### Elastic constant C11 and Young's modulus of crystals of the CsCl type: calculated values

The following table holds the elastic constant C11 and Young's modulus of 16 crystals of the CsCl type. The values come from calculations in Quantum ESPRESSO with LDA.

```
crystal	C11 (GPa)	Young's modulus (GPa)
ScCd	106.16	97.45
LiMg	39.80	45.57
AlIr	343.50	269.42
CsCl	44.49	35.79
AlPd	221.01	155.42
LiPb	54.14	37.87
ScPt	201.66	124.42
AlCo	328.65	316.06
AlRu	357.14	307.29
TiTc	405.06	232.81
MgAu	121.84	93.81
LaCd	63.05	48.52
AlRh	332.76	269.96
VRu	379.67	241.85
LaZn	78.78	71.18
YMg	57.22	57.38
```

The elastic constant C11 ranges from 39.80 GPa for LiMg to 405.06 GPa for TiTc. As a tendency, the crystals with the higher elastic constants C11 also have the higher Young's moduli. The tendency does not hold for TiTc compared with AlCo. Although the elastic constant C11 of TiTc is higher, at 405.06 GPa against 328.65 GPa, its Young's modulus of 232.81 GPa is lower than the 316.06 GPa of AlCo. The series AlCo 328.65 GPa, AlRh 332.76 GPa, AlIr 343.50 GPa varies a single element down its group. Each step raises the elastic constant C11. The mean elastic constant C11 is 316.61 GPa among the 5 crystals that contain aluminium and 141.08 GPa among the others.